Below you will find 20 zinc-doped crystals, each with its maximum gap near the Fermi level and substitution energy. These numbers were calculated, not measured: the method is r2SCAN, and the program is the unnamed code.

\begin{tabular}{lrrrr}
\hline
crystal & crystal structure & defect & max. gap near the Fermi level (eV) & substitution energy (eV) \\
\hline
CaF2 & fluorite & Zn-doped, cell of 24 atoms & 7.09 & 5.59 \\
SiO2 & P4\_12\_12 & Zn-doped, cell of 24 atoms & 4.80 & 9.65 \\
SiN2 & Pa-3 & Zn-doped, cell of 48 atoms & 4.61 & 5.58 \\
In2Si2O7 & Fd-3m & Zn-doped, cell of 44 atoms & 2.70 & 1.88 \\
In5AgSe4S4 & P-42m & Zn-doped, cell of 28 atoms & 0.74 & 0.47 \\
Sc3Ga2InN6 & Cm & Zn-doped, cell of 24 atoms & 1.83 & 1.79 \\
Sr2NbAlO6 & Fm-3m & Zn-doped, cell of 40 atoms & 3.16 & 6.52 \\
In7As6P & R3 & Zn-doped, cell of 28 atoms & 0.30 & 0.80 \\
GaAgSe2 & I-42d & Zn-doped, cell of 40 atoms & 0.87 & 0.68 \\
GaCuSe2 & I-42d & Zn-doped, cell of 40 atoms & 0.46 & 0.55 \\
InCuO2 & C2/m & Zn-doped, +0.75\% biaxial strain in the (11-20) plane, cell of 36 atoms & 0.50 & -0.08 \\
AlGaIn2O6 & P-6m2 & Zn-doped, cell of 30 atoms & 2.44 & 2.73 \\
Al6Ge5 & R-3c & Zn-doped, cell of 44 atoms & 0.58 & 0.41 \\
SrTiO3 & I4/mcm & Zn-doped, cell of 40 atoms & 1.86 & 9.24 \\
GaBiTeO6 & P312 & Zn-doped, cell of 54 atoms & 2.78 & 2.81 \\
BaBBiS4 & P-1 & Zn-doped, cell of 42 atoms & 2.01 & 1.86 \\
SrTe & rock salt & Zn-doped, cell of 32 atoms & 2.03 & 4.20 \\
CuInS2 & P-4m2 & Zn-doped, cell of 32 atoms & 0.53 & -0.06 \\
MgAl2O4 & Imma & Zn-doped, cell of 28 atoms & 4.87 & 6.15 \\
GaSb & zinc blende & Zn-doped, cell of 32 atoms & 0.47 & 0.27 \\
\hline
\end{tabular}

The highest substitution energy belongs to Zn-doped SiO2 (9.65 eV), and the lowest to Zn-doped InCuO2 (−0.08 eV). Crystals with a larger maximum gap near the Fermi level mostly have a higher substitution energy as well. The trend is not followed by Zn-doped GaBiTeO6 and Zn-doped SrTiO3. The maximum gap near the Fermi level of Zn-doped GaBiTeO6 is larger (2.78 eV, against 1.86 eV for Zn-doped SrTiO3), while the substitution energy of Zn-doped GaBiTeO6, at 2.81 eV, is lower than the 9.24 eV of Zn-doped SrTiO3. We can split the table into two groups: 3 crystals that contain strontium, with a mean substitution energy of 6.65 eV, and the rest, with a mean of 2.42 eV.

A quick note on the defects: they are neutral, and the energies refer to atoms exchanged with the pure elements.